**Calculated density of states near the Fermi level, Young's modulus and lattice parameter a for crystals of the CsCl type**

For 9 crystals of the CsCl type, density of states near the Fermi level, Young's modulus and lattice parameter a were calculated with PBEsol in CP2K 2026.2, and the table gives the results.

```
crystal  DOS within 0.2 eV of the Fermi level (states/eV per atom)  Young's modulus (GPa)   a (Å)
LiHg                                                         0.291                     53  3.2687
LiAg                                                         0.296                     40  3.1108
LiZn                                                         0.301                     51  3.0338
AlPd                                                         0.321                    147  3.0543
YIn                                                          0.490                     62  3.7137
LaIn                                                         0.545                     57  3.9123
MnHg                                                         0.748                     70  3.2844
TiTc                                                         0.786                    214  3.0720
CuRu                                                         1.169                    200  2.9258
```

Of all entries, TiTc has the highest Young's modulus (214 GPa) and LiAg the lowest (40 GPa). A higher density of states near the Fermi level tends to go with a higher Young's modulus, though not without exceptions. The tendency fails for LaIn and AlPd: density of states near the Fermi level 0.545 states/eV per atom against 0.321 states/eV per atom, Young's modulus 57 GPa against 147 GPa. The crystal with the higher density of states near the Fermi level, LaIn, has the lower Young's modulus.